### Summary of net spin moment per atom and formation energy for crystals that contain rhenium

This memo covers 8 crystals that contain rhenium. Their net spin moment per atom and formation energy were calculated with VASP 6.6.1 using PBE+U, and the results are tabulated below.

| crystal | structure | net moment per atom (μB) | formation energy (eV/atom) |
|---|---|---|---|
| Ba4CrRe2O12 | R-3m | 0.105 | −2.740 |
| Sr3CrReO7 | I4mm | 0.000 | −2.727 |
| LuFeRe2O8 | P2/c | 0.000 | −2.316 |
| Mn4Re2O9 | P-3c1 | 0.000 | −1.928 |
| EuReNO2 | I4/mcm | 1.381 | −1.867 |
| Li2Ni3ReO8 | R-3m | 0.357 | −1.670 |
| EuFe6Re6 | Immm | 0.391 | 0.159 |
| Eu2ReMo3 | P6_3/mmc | 2.356 | 0.592 |

A higher formation energy tends to go with a larger net spin moment per atom, although not in every case. This does not hold for every pair. LuFeRe2O8 has the higher formation energy (−2.316 eV/atom against −2.740 eV/atom for Ba4CrRe2O12), yet its net spin moment per atom is smaller: 0.000 μB against 0.105 μB. Splitting the table, the 3 crystals that contain europium give a mean formation energy of −0.372 eV/atom and the others −2.276 eV/atom. At the top of the range for formation energy is Eu2ReMo3, with 0.592 eV/atom. At the bottom is Ba4CrRe2O12, with −2.740 eV/atom.